For 15 films with (101) faces, the surface energy and work function were calculated with PBE, using VASP, and are collected in the table below.

```
crystal         crystal structure    film  surface energy (J/m²)  work function (eV)
CuO(101)                 P4_2/mmc  10.3 Å                   0.60                5.45
Ga2NiSe4(101)               I-42m  14.8 Å                   0.37                5.40
CoPt(101)                  P4/mmm   8.7 Å                   1.70                5.17
FeO(101)                 P4_2/mmc   9.9 Å                   0.35                5.04
Co2Pt3Rh(101)              P4/mmm   7.9 Å                   2.01                4.92
FeNi(101)                  P4/mmm  12.3 Å                   2.13                4.86
Ta2Ni(101)                 I4/mcm   3.8 Å                   2.62                4.23
TiV4Si3(101)               I4/mcm   4.2 Å                   2.06                4.20
In2Ni(101)                 I4/mcm  10.5 Å                   0.67                4.16
Ba2YCu3O6(101)             P4/mmm   7.4 Å                   0.81                4.07
RhPb2(101)                 I4/mcm   8.9 Å                   0.52                3.97
CsMn2P2(101)               I4/mmm   3.7 Å                   0.78                3.82
TiMo5(101)                 P4/mmm   6.0 Å                   3.08                3.82
Zr2Ni(101)                 I4/mcm   6.1 Å                   1.73                3.57
Na2Zn(101)                 I4/mcm   6.7 Å                   0.29                2.81
```

Sorting the crystals by surface energy leaves the work function without any clear order, so the two appear unrelated in this set. CoPt(101) and Zr2Ni(101) almost share a surface energy (1.70 J/m², 1.73 J/m²), while their work function values, 5.17 eV and 3.57 eV, lie clearly apart. The largest work function belongs to CuO(101), at 5.45 eV. The smallest work function belongs to Na2Zn(101), at 2.81 eV.